### Crystals of space group I-4: computed mean nearest-neighbour distance and density

Calculations with SevenNet-l3i5, carried out in SevenNet, give the mean nearest-neighbour distance and density of the 13 crystals of space group I-4 listed below. The mean atomic mass follows from the chemical formula alone and is not a result of the calculations.

```
crystal     mean atomic mass (u)  mean nearest-neighbour distance (Å)  density (g/cm³)
TaReSb2O8                  61.56                               1.9687            7.856
MgCdPb2N4                  75.89                               2.1622            7.597
ZnHg4Te4Se                145.71                               2.7126            7.096
LaScAlBiO6                 51.58                               2.0469            7.026
SiGeSn2O8                  38.84                               1.7991            6.160
HfAg2PbSe4                114.66                               2.6307            6.094
MgCdPb2As4                106.35                               2.6925            5.789
In2CuAgSe4                 89.62                               2.5299            5.475
GaInCu2Se4                 78.44                               2.4664            5.434
ZnGaInTe4                 108.62                               2.7070            5.421
LaScNb2O8                  41.47                               1.9772            5.327
AlInCdTe4                 109.23                               2.7176            5.127
AlGaCdTe4                 102.79                               2.6933            5.037
```

Where the mean nearest-neighbour distance is larger, the mean atomic mass is mostly higher too. Against this trend, ZnGaInTe4 has a larger mean nearest-neighbour distance than HfAg2PbSe4 (2.7070 Å and 2.6307 Å), but a mean atomic mass that is lower, 108.62 u as opposed to 114.66 u.